# Table of lattice parameter a and formation energy for crystals of space group Fm-3m that contain bromine

Each of the 11 crystals of space group Fm-3m that contain bromine in the table was calculated with PET-OMAD-S in UPET 0.3.1, and the columns give the lattice parameter a and formation energy that came out.

```
crystal       a (Å)  formation energy (eV/atom)
Cs2SnBr6    10.8017                      -1.397
Cs2SeBr6    10.6719                      -1.122
Cs2AgBiBr6  11.1870                      -1.245
Rb2SeBr6    10.4704                      -1.072
Cs2PtBr6    10.6181                      -1.196
Na6CdBr8    11.8483                      -1.528
Ag2SeBr6     9.8906                      -0.072
Cs3LuBr6    12.0352                      -1.813
Cs2TeBr6    10.8853                      -1.233
Cs2CdPbBr6  11.3353                      -1.381
K2SeBr6     10.3477                      -1.039
```

There is a tendency in the table: a larger lattice parameter a mostly comes with a lower formation energy. An example that breaks the trend is Cs2AgBiBr6, which has a larger lattice parameter a than Cs2SnBr6 (11.1870 Å and 10.8017 Å) but a formation energy that is higher (-1.245 eV/atom and -1.397 eV/atom).